### How films that contain arsenic compare in mean nearest-neighbour distance and surface energy

UPET calculations at the PET-OMAD-S level supplied the mean nearest-neighbour distance and surface energy of the 14 films that contain arsenic collected here.

\begin{tabular}{lrrrr}
\hline
crystal & crystal structure & film & mean nearest-neighbour distance (Å) & surface energy (J/m²) \\
\hline
Ga2AsN(11-20) & R3m & 7.1 Å & 2.046 & 0.28 \\
Al2SbAs(11-20) & P3m1 & 8.4 Å & 2.489 & 0.56 \\
In3As2N(100) & Imm2 & 6.0 Å & 2.296 & 0.63 \\
AlGaInAs3(010) & Imm2 & 4.1 Å & 2.449 & 0.55 \\
NbAsP(100) & C2/m & 4.0 Å & 2.360 & 2.08 \\
BaPd2As2(100) & I4/mmm & 9.0 Å & 2.643 & 0.69 \\
GaAlAs2(010) & Cm & 17.9 Å & 2.440 & 0.65 \\
NiAs(11-20) & NiAs type & 5.4 Å & 2.331 & 1.17 \\
InAs(10-10) & wurtzite & 11.2 Å & 2.607 & 0.46 \\
GaInAs2(11-20) & R3m & 6.3 Å & 2.513 & 0.56 \\
HfMoAs4(010) & Cm & 10.1 Å & 2.568 & 1.55 \\
Ga2In3As5(010) & Cm & 4.2 Å & 2.492 & 0.48 \\
Al2Ga2InAs5(11-20) & R3m & 6.1 Å & 2.464 & 0.67 \\
TaAs2(110) & C2/m & 12.5 Å & 2.590 & 1.49 \\
\hline
\end{tabular}

Knowing the surface energy of a crystal here says little about its mean nearest-neighbour distance. Across the table, surface energies run from 0.28 J/m² for Ga2AsN(11-20) to 2.08 J/m² for NbAsP(100). Among the 6 crystals that contain gallium, the mean surface energy is 0.53 J/m², compared with 1.08 J/m² among the others.